For 6 crystals of space group C2/m that contain oxygen, the mean nearest-neighbour distance, minimum direct gap and effective hole mass given in the table were obtained from r2SCAN calculations performed with the unnamed code.

<table>
<tr><th>crystal</th><th>mean nearest-neighbour distance (Å)</th><th>minimum direct gap (eV)</th><th>hole mass (mₑ)</th></tr>
<tr><td>ScAlIn2O6</td><td>1.9586</td><td>2.205</td><td>1.4</td></tr>
<tr><td>ScAlGa2O6</td><td>1.8514</td><td>2.498</td><td>1.2</td></tr>
<tr><td>Lu2ScAlO6</td><td>1.9729</td><td>4.535</td><td>1.3</td></tr>
<tr><td>La2ScAlO6</td><td>2.0258</td><td>4.559</td><td>1.5</td></tr>
<tr><td>La2ScGaO6</td><td>2.0714</td><td>4.741</td><td>1.3</td></tr>
<tr><td>Y2ScAlO6</td><td>1.9837</td><td>4.843</td><td>1.1</td></tr>
</table>

A larger minimum direct gap is mostly found in crystals whose mean nearest-neighbour distance is also larger. For ScAlIn2O6 and ScAlGa2O6 the tendency does not hold. With 1.9586 Å, the mean nearest-neighbour distance of ScAlIn2O6 is larger than the 1.8514 Å of ScAlGa2O6, yet its minimum direct gap, 2.205 eV, is smaller than 2.498 eV.